**The density of states near the Fermi level, surface energy and work function of films with (010) faces that contain molybdenum from calculation**

For 15 films with (010) faces that contain molybdenum, the density of states near the Fermi level, surface energy and work function listed in the table are results of calculations carried out with Quantum ESPRESSO at the PBE level.

| crystal | crystal structure | film | DOS within 0.2 eV of the Fermi level (states/eV per atom) | surface energy (J/m²) | work function (eV) |
|---|---|---|---|---|---|
| W5Mo(010) | Cmmm | 9.0 Å | 0.7 | 3.2 | 4.863 |
| W3Mo2(010) | Fmmm | 6.7 Å | 1.0 | 3.2 | 4.804 |
| W2Mo(010) | Fmmm | 9.0 Å | 0.9 | 3.1 | 4.771 |
| Mo2C(010) | Pbcn | 9.1 Å | 0.7 | 3.0 | 4.173 |
| WMo2(010) | Fmmm | 11.2 Å | 0.8 | 2.9 | 4.567 |
| Ta2WMo2(010) | Cm | 6.8 Å | 1.0 | 2.9 | 4.677 |
| TaW2Mo2(010) | Fmm2 | 4.5 Å | 1.1 | 2.8 | 4.554 |
| VMo4(010) | Fmmm | 4.4 Å | 1.1 | 2.7 | 4.470 |
| TiNbMo2(010) | Imm2 | 4.5 Å | 1.4 | 2.4 | 4.340 |
| W3MoSi8(010) | Cmmm | 3.9 Å | 1.1 | 2.4 | 4.508 |
| HfMoP2(010) | Imm2 | 8.6 Å | 0.6 | 2.3 | 4.514 |
| WMoSi4(010) | P2_1/m | 4.6 Å | 0.7 | 2.2 | 4.412 |
| WMoSi2Ge2(010) | Cmmm | 8.1 Å | 0.4 | 1.6 | 4.389 |
| HfMo(010) | Cmmm | 14.7 Å | 1.1 | 1.6 | 4.008 |
| MoAsP(010) | Cmc2_1 | 11.6 Å | 0.3 | 1.0 | 4.746 |

Of the crystals in the table, TiNbMo2(010) has the highest density of states near the Fermi level, at 1.4 states/eV per atom, while MoAsP(010) has the lowest, at 0.3 states/eV per atom. Within this table, the density of states near the Fermi level and the work function show no clear relation to each other.